The mean nearest-neighbour distance, maximum zone-centre phonon frequency without LO shift and density of 9 crystals of four elements were computed with GFN1-xTB in tblite 0.8.0. The table collects the results.

| crystal | structure | mean nearest-neighbour distance (Å) | max. phonon at Γ, no LO shift (cm⁻¹) | density (g/cm³) |
|---|---|---|---|---|
| HfTi3C2N2 | Pmmm | 2.11 | 609 | 7.74 |
| GaInAsP | R3m | 2.48 | 318 | 4.94 |
| Ga8GeSnO16 | P-1 | 1.86 | 639 | 5.57 |
| AlB4AsP4 | Imm2 | 2.05 | 730 | 3.24 |
| W2Mo2TeSe7 | P3m1 | 2.56 | 305 | 8.87 |
| TaSi4Ge2C3 | P3m1 | 2.07 | 755 | 5.42 |
| Al2Ga6SbAs7 | P3m1 | 2.48 | 336 | 4.84 |
| Nb2Mo2SeS7 | P3m1 | 2.45 | 396 | 5.48 |
| Al2Ga2As3P | Pm | 2.41 | 386 | 4.15 |

Crystals with a larger mean nearest-neighbour distance mostly have a lower maximum zone-centre phonon frequency without LO shift. An exception is TaSi4Ge2C3. Its mean nearest-neighbour distance is larger than that of Ga8GeSnO16 (2.07 Å against 1.86 Å), but its maximum zone-centre phonon frequency without LO shift is higher: 755 cm⁻¹ against 639 cm⁻¹.